Listed below are 11 crystals that contain selenium together with their mean nearest-neighbour distance and formation energy. These values were obtained from PBEsol calculations in the unnamed plane-wave code. The mean atomic mass listed in the table is obtained from the formula and not from the calculations.

```
crystal        structure  mean nearest-neighbour distance (Å)  mean atomic mass (u)  formation energy (eV/atom)
Hg3Pb3Te4Se2        P3m1                               2.8466                 157.6                     -0.1626
Pb8Te4Se3S          R-3m                               3.0720                 152.3                     -0.4511
HgSe           rock salt                               2.8346                 139.8                     -0.1165
Ta4FeTe4Se4        F-43m                               2.5281                 123.5                     -0.4728
Sn3Pb3Te2SeS3         Cm                               2.8988                 117.3                     -0.4296
TaNbSe5               P1                               2.5033                  95.5                     -0.4779
Cd3Se4              C2/m                               2.5944                  93.3                     -0.3757
GaAgSe2             P3m1                               2.5573                  83.9                     -0.2892
Zn2CdHgSeS3           Pm                               2.4014                  77.4                     -0.5519
FeCuSe2            P-42m                               2.3500                  69.3                     -0.1070
GeSeS             P4/mbm                               2.4446                  61.2                     -0.0595
```

From these data, no systematic connection between formation energy and mean atomic mass can be identified.